Below are the formation energy and mean nearest-neighbour distance of 14 crystals of space group I4/mmm that contain molybdenum. None of these values is measured: each was calculated with PBEsol, using VASP 6.6.1.

| crystal | formation energy (eV/atom) | mean nearest-neighbour distance (Å) |
|---|---|---|
| Sr3Mo2O7 | -2.591 | 2.121 |
| Ba3Mo2O7 | -2.539 | 2.194 |
| Ti3Mo2N5 | -1.303 | 2.107 |
| K3Mo2Br10O | -1.268 | 2.587 |
| Nb2MoCN2 | -0.775 | 2.151 |
| HfMo2CN2 | -0.594 | 2.123 |
| TiMoGe | -0.468 | 2.599 |
| Mo4N3 | -0.377 | 2.110 |
| Ti2Al12WMo | -0.324 | 2.680 |
| Pt3Mo | -0.299 | 2.733 |
| Ta2Mo | -0.145 | 2.755 |
| Al2Mo | -0.090 | 2.671 |
| TaWMo10 | -0.048 | 2.717 |
| W2Mo | -0.008 | 2.726 |

- At the top of the range for mean nearest-neighbour distance is Ta2Mo, with 2.755 Å. At the bottom is Ti3Mo2N5, with 2.107 Å.
- If the crystals are compared in pairs, the one with the larger mean nearest-neighbour distance usually also has the higher formation energy.
- Compare Ba3Mo2O7 with Mo4N3: Ba3Mo2O7 has the larger mean nearest-neighbour distance (2.194 Å against 2.110 Å) but the lower formation energy (-2.539 eV/atom against -0.377 eV/atom).
- Compare Sr3Mo2O7 and Ti3Mo2N5. Their mean nearest-neighbour distances are close, 2.121 Å and 2.107 Å, yet their formation energies are not: -2.591 eV/atom for Sr3Mo2O7 against -1.303 eV/atom for Ti3Mo2N5.